**Computed data for films with (001) faces: minimum direct gap, electron affinity and mean nearest-neighbour distance**

We calculated the minimum direct gap, electron affinity and mean nearest-neighbour distance of 16 films with (001) faces with PBE in VASP 6.6.1. The table collects the results.

```
crystal        crystal structure                     film  minimum direct gap (eV)  electron affinity (eV)  mean nearest-neighbour distance (Å)
CsCl(001)              rock salt                    3.5 Å                     4.35                    1.26                                3.538
RbBr(001)                      –  10 Å, Rb at the surface                     4.26                    1.55                                3.421
KClO4(001)                  Pnma                    3.7 Å                     5.40                    1.86                                1.695
SrZrO3(001)                 Pnma                    5.8 Å                     3.33                    1.99                                2.099
HfO2(001)               I4_1/amd                    7.9 Å                     3.84                    2.19                                2.067
NaBr(001)              rock salt                   12.1 Å                     4.19                    2.24                                2.979
MgS(001)               rock salt                   13.1 Å                     3.08                    2.81                                2.570
ScAlInN3(001)                  –  13 Å, In at the surface                     0.49                    2.93                                2.123
LaInO3(001)                 Pnma                   11.5 Å                     2.06                    3.42                                2.213
PbS(001)               rock salt                   15.0 Å                     0.88                    3.54                                2.859
Al2O3(001)                  C2/m                    5.5 Å                     2.95                    3.59                                1.761
YNbO4(001)                  P2/c                   10.6 Å                     3.59                    3.68                                1.952
ScGaO3(001)                 C2/m                   17.6 Å                     2.48                    4.04                                1.898
Pb3Se2S(001)                Immm                   19.6 Å                     0.32                    4.18                                2.964
AgCl(001)              rock salt                   16.8 Å                     2.21                    4.52                                2.781
KIO4(001)                 I4_1/a                    9.7 Å                     2.50                    5.34                                1.978
```

The crystals with a larger electron affinity mostly have a smaller minimum direct gap. One exception is KIO4(001), whose electron affinity (5.34 eV) is larger than that of ScAlInN3(001) (2.93 eV) while its minimum direct gap (2.50 eV) is larger than that of ScAlInN3(001) (0.49 eV). YNbO4(001) is a further exception: its electron affinity is larger than that of LaInO3(001) (3.68 eV vs. 3.42 eV), yet its minimum direct gap is larger than that of LaInO3(001) (3.59 eV vs. 2.06 eV).